### Calculated surface energy and ionisation energy for films that contain sodium

We run PBEsol calculations in CP2K 2026.2 on 6 films that contain sodium and collect their surface energy and ionisation energy in the table below.

```
crystal,crystal structure,film,surface energy (J/m²),ionisation energy (eV)
NaLiGa2Te4(100),I-4,6.8 Å,0.3,5.06
NaAgH2F4(010),C2/m,5.3 Å,0.2,5.69
Na2PtH6(110),Fm-3m,7.7 Å,0.3,5.98
Na5BrCl4(11-20),R-3m,4.0 Å,0.3,6.43
NaF(001),rock salt,7.0 Å,0.3,6.72
NaZnF3(001),Pnma,5.4 Å,0.5,7.12
```

The table shows a clear tendency. Crystals whose ionisation energy is higher mostly have a surface energy that is higher too. Take NaAgH2F4(010) and NaLiGa2Te4(100). The ionisation energy of NaAgH2F4(010) is higher, 5.69 eV against 5.06 eV, but its surface energy, 0.2 J/m², is lower than that of NaLiGa2Te4(100), 0.3 J/m². We get a mean ionisation energy of 6.51 eV for the 3 crystals that contain fluorine and 5.82 eV for all the others.